# Point defects in crystals that contain aluminium: outward shift of the neighbours, maximum shift of a host atom and defect formation energy

The table holds 9 point defects in crystals that contain aluminium with their outward shift of the neighbours, maximum shift of a host atom and defect formation energy, all calculated with PET-OMat-S using UPET 0.3.1.

| crystal | crystal structure | defect | mean outward shift of neighbours (Å) | max. shift of a host atom (Å) | defect formation energy (eV) |
|---|---|---|---|---|---|
| TiAlC2 | R-3m | Al-on-Ti antisite, cell of 28 atoms | 0.0 | 0.02 | 2.497 |
| TaNbAl6 | C2/m | Nb-on-Al antisite (next to 8 Al, 1 Nb and 3 Ta), cell of 24 atoms | 0.0 | 0.06 | 1.269 |
| Ga3AlAs4 | Amm2 | As-on-Ga antisite (site 1 of 2), cell of 32 atoms | 0.1 | 0.12 | 1.837 |
| MgAl2Cu | Cmcm | Al vacancy, cell of 31 atoms | 0.0 | 0.16 | 1.377 |
| Sc2AlIn2N5 | C2/m | In vacancy, cell of 29 atoms | 0.1 | 0.19 | 3.733 |
| AlGa2P3 | P3m1 | P vacancy (site 4 of 6), cell of 35 atoms | −0.2 | 0.20 | 3.091 |
| AlBN2 | P3m1 | B-on-Al antisite (site 2 of 2), −2% biaxial strain in the (0001) plane, cell of 32 atoms | −0.2 | 0.25 | −0.177 |
| AlInBN3 | Cm | B-on-Al antisite (site 2 of 2), cell of 36 atoms | −0.1 | 0.29 | 1.249 |
| InAlSb2 | Pmn2_1 | In vacancy, cell of 31 atoms | −0.4 | 0.48 | 2.199 |

On the whole the outward shift of the neighbours falls as the maximum shift of a host atom rises, with some exceptions. One exception is the In vacancy in Sc2AlIn2N5: its maximum shift of a host atom is larger than that of the Al-on-Ti antisite in TiAlC2 (0.19 Å against 0.02 Å), yet its outward shift of the neighbours is larger (0.1 Å against 0.0 Å). Taking only the 3 crystals that contain indium, I get a mean maximum shift of a host atom of 0.32 Å. The others give 0.14 Å.

Defect energies are for neutral defects, with atoms exchanged with the pure elements.